Calculations with WC in SIESTA 5.4.2 give the band gap, ionisation energy and electron affinity of the 12 films with (11-20) faces listed below. All calculations start from structures that had been relaxed with r2SCAN.

<table>
<tr><th>crystal</th><th>crystal structure</th><th>film</th><th>band gap (eV)</th><th>ionisation energy (eV)</th><th>electron affinity (eV)</th></tr>
<tr><td>K4HgP2(11-20)</td><td>R-3m</td><td>11.2 Å</td><td>0.74</td><td>2.0</td><td>1.3</td></tr>
<tr><td>SrCuAs(11-20)</td><td>P6_3/mmc</td><td>6.3 Å</td><td>0.18</td><td>3.4</td><td>3.2</td></tr>
<tr><td>TiSiC2(11-20)</td><td>P3m1</td><td>9.7 Å</td><td>0.92</td><td>4.0</td><td>3.1</td></tr>
<tr><td>SnPb2Te2Se(11-20)</td><td>P-3m1</td><td>8.9 Å</td><td>0.77</td><td>4.5</td><td>3.7</td></tr>
<tr><td>Al2GaSb3(11-20)</td><td>P3m1</td><td>8.7 Å</td><td>0.75</td><td>4.7</td><td>3.9</td></tr>
<tr><td>GeSn4Te4Se(11-20)</td><td>R3m</td><td>4.3 Å</td><td>0.95</td><td>4.7</td><td>3.7</td></tr>
<tr><td>SiC2(11-20)</td><td>P3m1</td><td>5.9 Å</td><td>0.38</td><td>5.1</td><td>4.7</td></tr>
<tr><td>Zn5Te4Se(11-20)</td><td>R3m</td><td>8.5 Å</td><td>1.95</td><td>5.4</td><td>3.4</td></tr>
<tr><td>GaAlN2(11-20)</td><td>P3m1</td><td>4.7 Å</td><td>1.60</td><td>5.4</td><td>3.8</td></tr>
<tr><td>MgHgTe2(11-20)</td><td>R3m</td><td>4.6 Å</td><td>2.23</td><td>5.5</td><td>3.3</td></tr>
<tr><td>YAlO3(11-20)</td><td>R-3c</td><td>7.9 Å</td><td>4.06</td><td>6.4</td><td>2.3</td></tr>
<tr><td>AlInO3(11-20)</td><td>R3c</td><td>5.2 Å</td><td>1.64</td><td>6.4</td><td>4.8</td></tr>
</table>

As a rule, though not without exceptions, a larger band gap goes with a higher ionisation energy in this table. Compare TiSiC2(11-20) with SiC2(11-20): a larger band gap for TiSiC2(11-20) (0.92 eV against 0.38 eV) comes with a lower ionisation energy (4.0 eV against 5.1 eV). K4HgP2(11-20) and Al2GaSb3(11-20) have nearly the same band gap, 0.74 eV and 0.75 eV, but clearly different ionisation energies: 2.0 eV and 4.7 eV.